## Calculated formation energy and band gap of crystals that contain caesium

Listed below are 12 crystals that contain caesium together with their formation energy and band gap, as calculated in SIESTA 5.4.2 at the RPBE level.

```
crystal     structure  formation energy (eV/atom)  band gap (eV)
CsScWMoO8        P3m1                       −2.48            3.6
CsScMo2O8       P-3m1                       −2.43            3.4
Cs2LiLaCl6      Fm-3m                       −2.39            4.4
Cs2TaNbO6      P4/mmm                       −2.33            1.3
Cs2LaTlCl6      Fm-3m                       −2.23            3.9
CsLaNF            R3m                       −1.93            1.8
Cs2CdHgCl6      Fm-3m                       −1.63            0.9
Cs2BaZrS4       P-3m1                       −1.48            0.0
CsRbPtCl6       F-43m                       −1.48            1.9
Cs2BaHfS4       P-3m1                       −1.45            0.0
Cs2BaTiS4       P-3m1                       −1.34            0.0
CsC8             Fddd                       −0.16            0.0
```

- As a general trend, a crystal with a larger band gap tends to have a lower formation energy.
- One case running against this is Cs2LiLaCl6, whose band gap (4.4 eV) exceeds that of CsScWMoO8 (3.6 eV) while its formation energy (−2.39 eV/atom) is higher than that of CsScWMoO8 (−2.48 eV/atom).
- Cs2LaTlCl6 also departs from the pattern when set against CsScMo2O8: its band gap is larger (3.9 eV against 3.4 eV), yet its formation energy is higher (−2.23 eV/atom against −2.43 eV/atom).

Measured band gaps are usually larger than those obtained with RPBE. A word of caution: calculations like these cannot establish that every crystal listed can be made, and some exist only on paper.